**Computed mean nearest-neighbour distance and density of states near the Fermi level for crystals of three elements**

Using VASP 6.6.1 with SCAN, the mean nearest-neighbour distance and density of states near the Fermi level were computed for 8 crystals of three elements. The table below summarises the results.

| crystal | mean nearest-neighbour distance (Å) | DOS within 0.2 eV of the Fermi level (states/eV per atom) |
|---|---|---|
| ZrNi2Sb (P6_3/mmc) | 2.58 | 0.70 |
| Ni2AgSn (Heusler) | 2.64 | 0.53 |
| LaPd2Ge2 (I4/mmm) | 2.68 | 0.51 |
| HfTi3Si4 (Pmmm) | 2.65 | 0.50 |
| TaVC2 (P4/mmm) | 2.15 | 0.47 |
| Nb2AlC (R3m) | 2.35 | 0.36 |
| GaInS2 (P4/mmm) | 2.70 | 0.33 |
| CaAu2Si2 (I4/mmm) | 2.59 | 0.28 |

The values did not reveal any clear connection between the mean nearest-neighbour distance and the density of states near the Fermi level. For ZrNi2Sb and CaAu2Si2, the mean nearest-neighbour distance was close (2.58 Å and 2.59 Å), whereas the density of states near the Fermi level was not: 0.70 states/eV per atom for ZrNi2Sb and 0.28 states/eV per atom for CaAu2Si2.